## Table of crystals that contain chromium with maximum zone-centre phonon frequency without LO shift, elastic constant C13 and bulk modulus

We calculate maximum zone-centre phonon frequency without LO shift, elastic constant C13 and bulk modulus for 12 crystals that contain chromium with SevenNet-l3i5, running SevenNet, and list the results below.

```
crystal             max. phonon at Γ, no LO shift (cm⁻¹)  C13 (GPa)  bulk modulus (GPa)
MnCr4FeB4 (P4/m)                                   636.0     253.85               300.7
CrMo3C2N2 (P-6m2)                                  752.8     232.94               356.7
Ti2NbCr2N5 (R3m)                                   651.4     220.28               272.2
Cr6PdRuN2 (P4/mmm)                                 912.3     206.27               272.2
Cr2CN (P4/mmm)                                     509.8     196.04               282.1
NbCrN2 (R-3m)                                      597.7     190.53               225.0
Cr6CoRuN2 (P4/mmm)                                 875.1     189.18               281.0
CrNi3 (P-6m2)                                      313.4     159.69               252.4
NbCrWN3 (R32)                                      565.4     142.61               262.7
HfCrN2 (P-6)                                       605.2     139.18               207.4
ZnCr4GeC2 (P-6m2)                                  616.7     110.18               150.1
CrFeCu2Sb2 (P4mm)                                  218.2      79.33                98.3
```

The bulk modulus and the elastic constant C13 tend to rise together here: a higher bulk modulus usually comes with a higher elastic constant C13. Compare Cr2CN with Ti2NbCr2N5: the bulk modulus of Cr2CN is higher (282.1 GPa against 272.2 GPa), and still its elastic constant C13 is lower, at 196.04 GPa against 220.28 GPa. Likewise, the comparison of NbCrWN3 with NbCrN2 runs against the tendency. NbCrWN3 has the higher bulk modulus, 262.7 GPa compared with 225.0 GPa, but its elastic constant C13 of 142.61 GPa is lower than the 190.53 GPa we compute for NbCrN2. The elastic constant C13 is highest for MnCr4FeB4 (253.85 GPa) and lowest for CrFeCu2Sb2 (79.33 GPa).